**Table: shear modulus, volume per atom, maximum zone-centre phonon frequency without LO shift and bulk modulus for crystals that contain platinum**

The table below lists the shear modulus, volume per atom, maximum zone-centre phonon frequency without LO shift and bulk modulus of 8 crystals that contain platinum, all calculated with EAM in LAMMPS.

```
crystal             shear modulus (GPa)  volume per atom (Å³)  max. phonon at Γ, no LO shift (cm⁻¹)  bulk modulus (GPa)
Ti4Al7Pt (Pmmm)                      25                  16.8                                296.50               71.44
FePd2Pt3 (Pmmm)                      64                  14.2                                225.23              256.87
Al2Cu2Pt (C2/m)                      38                  13.8                                310.65              122.45
Fe3PdPt3 (R3)                        55                  13.1                                232.62              224.65
Co2PdPt (P4/mmm)                     66                  13.0                                253.35              210.46
Fe2CoNi2Pt3 (Pmm2)                   49                  12.2                                263.22              195.07
NiCu2Pt (R-3m)                       51                  12.1                                283.54              152.55
Fe8Ni3Pt (P-3m1)                     39                  11.7                                280.32              140.31
```

The shear modulus and the bulk modulus mostly rise together here, with a few crystals out of step. For Co2PdPt and FePd2Pt3 the rule breaks down. The shear modulus is 66 GPa for Co2PdPt and 64 GPa for FePd2Pt3, while the bulk modulus is 210.46 GPa for Co2PdPt and 256.87 GPa for FePd2Pt3, so the bulk modulus of Co2PdPt is lower. The shear modulus ranges from 25 GPa for Ti4Al7Pt up to 66 GPa for Co2PdPt.